### Crystals of three elements: formation energy and net spin moment per atom

The table below lists the formation energy and net spin moment per atom of 11 crystals of three elements, all calculated with PBE+U in VASP.

\begin{tabular}{lrr}
\hline
crystal & formation energy (eV/atom) & net moment per atom (μB) \\
\hline
KV4O9 (Pmn2\_1) & -2.43 & 0.214 \\
Gd4S3Br6 (C2/c) & -2.28 & 0.000 \\
EuAl7Ge3 (R-3c) & 0.00 & 0.651 \\
TiFe2O5 (Cmcm) & -2.36 & 0.000 \\
Ca4Mn6O13 (Fmm2) & -2.29 & 0.000 \\
Eu6Mg23Si (Fm-3m) & -0.09 & 0.000 \\
Rb2Cr4O9 (P4\_2/m) & -1.94 & 0.533 \\
MnAs2O4 (P4\_2/mbc) & -1.76 & 0.000 \\
ScMn2O5 (Cmcm) & -2.52 & 0.875 \\
EuFe4P2 (P4\_2/mnm) & -0.46 & 0.226 \\
Cr2Te2O7 (Imma) & -1.52 & 0.727 \\
\hline
\end{tabular}

There's no clear trend linking the net spin moment per atom to the formation energy among these crystals. Averaged over the 3 crystals that contain europium, the formation energy is -0.18 eV/atom, compared with -2.14 eV/atom for the others.